Here are 6 crystals of space group R3m with their formation energy, minimum optical phonon frequency, shear modulus and lattice parameter a. Every value comes from a PBE+D4 calculation run in CP2K.

```json
[
  {"crystal": "Al2AsP", "formation energy (eV/atom)": -0.509, "min. optical phonon at Γ (cm⁻¹)": 88.33, "shear modulus (GPa)": 44.97, "a (Å)": 3.932},
  {"crystal": "As2Te2Se", "formation energy (eV/atom)": -0.041, "min. optical phonon at Γ (cm⁻¹)": 40.09, "shear modulus (GPa)": 32.31, "a (Å)": 3.974},
  {"crystal": "InSbSe3", "formation energy (eV/atom)": -0.393, "min. optical phonon at Γ (cm⁻¹)": 50.42, "shear modulus (GPa)": 18.35, "a (Å)": 4.025},
  {"crystal": "ZnSiN2", "formation energy (eV/atom)": -0.634, "min. optical phonon at Γ (cm⁻¹)": 164.06, "shear modulus (GPa)": 91.28, "a (Å)": 3.063},
  {"crystal": "BiSbSe3", "formation energy (eV/atom)": -0.309, "min. optical phonon at Γ (cm⁻¹)": 51.40, "shear modulus (GPa)": 26.82, "a (Å)": 4.105},
  {"crystal": "GaBP2", "formation energy (eV/atom)": -0.197, "min. optical phonon at Γ (cm⁻¹)": 183.12, "shear modulus (GPa)": 83.62, "a (Å)": 3.506}
]
```

No crystal in the table exceeds the minimum optical phonon frequency of GaBP2, at 183.12 cm⁻¹, and none falls below that of As2Te2Se, at 40.09 cm⁻¹. There is a clear tendency here for a higher shear modulus to come with a higher minimum optical phonon frequency.

Compare As2Te2Se with InSbSe3. As2Te2Se has a higher shear modulus, 32.31 GPa against 18.35 GPa, and still its minimum optical phonon frequency, at 40.09 cm⁻¹, is lower than that of InSbSe3, at 50.42 cm⁻¹. The 3 crystals that contain selenium have a mean minimum optical phonon frequency of 47.30 cm⁻¹, compared with 145.17 cm⁻¹ for the rest.